**Minimum direct gaps across a set of crystals of three elements**

For 15 crystals of three elements the table gives minimum direct gaps. The numbers were calculated with PBE0@PBE, run in GPAW. Structure relaxation was done first, with PBEsol, and the values here build on those structures. The mean atomic mass is not a calculated result. It follows directly from the formula.

```
crystal	mean atomic mass (u)	minimum direct gap (eV)
NaSbF6 (Fm-3m)	32.3	8.2
ZrHfO4 (P2_1)	55.6	6.5
ZrZnO3 (R3c)	40.9	6.4
Pb2OF2 (P4_2/nmc)	93.7	4.8
Na3PS4 (I-43m)	28.5	4.1
MgZn2O3 (Cm)	33.8	3.9
Zn2CdS3 (P6_3mc)	56.6	3.4
Zr5SiN8 (I-4)	42.6	3.3
AlInP2 (R3m)	50.9	3.0
BeCd2Se3 (I-4m2)	78.5	2.7
Si2PbN4 (Pm)	45.6	2.6
ZnCdSe2 (R3m)	83.9	2.3
Al3Sb2P (I-4m2)	59.2	2.1
Cd2PI (P3m1)	95.7	1.5
AlIn3Sb4 (Pmm2)	107.3	1.3
```

On the whole, the crystals with a larger minimum direct gap are the ones with a lower mean atomic mass. Compare Pb2OF2 and Si2PbN4. The minimum direct gap of Pb2OF2 is larger (4.8 eV against 2.6 eV), but its mean atomic mass is higher (93.7 u against 45.6 u). The mean minimum direct gap is 5.4 eV for the 4 crystals that contain oxygen and 3.1 eV for all the others.